All entries in the table below, the density of states near the Fermi level and mean nearest-neighbour distance of 12 sheets that contain tellurium, are results of calculations with PBE+D3(BJ) performed in VASP.

| crystal | form | DOS within 0.2 eV of the Fermi level (states/eV per atom) | mean nearest-neighbour distance (Å) |
|---|---|---|---|
| Pt2TeS | 3 layers | 0.528 | 2.467 |
| VTeSe | 2 layers | 0.548 | 2.545 |
| PtTeS | 5 layers | 0.524 | 2.561 |
| Pt3Te2Se4 | 2 layers | 0.302 | 2.581 |
| Zn2Sn2Te3Se3 | single layer | 0.335 | 2.597 |
| PtTe | 2 layers | 0.463 | 2.609 |
| IrTe2 | 3 layers | 0.667 | 2.657 |
| NbTeSe | 3 layers | 1.006 | 2.660 |
| Zr2Mo2Te5Se3 | single layer | 0.679 | 2.701 |
| HfTeSe | turned 180°, Te over Se | 0.211 | 2.735 |
| HfTe3 | single layer | 0.336 | 2.886 |
| Ce2TeI2 | turned 180°, I over I | 2.596 | 3.146 |

Knowing the mean nearest-neighbour distance of a crystal here tells us little about its density of states near the Fermi level, since the two do not appear to be related in any clear way. The density of states near the Fermi level spans a range from 0.211 states/eV per atom for HfTeSe to 2.596 states/eV per atom for Ce2TeI2.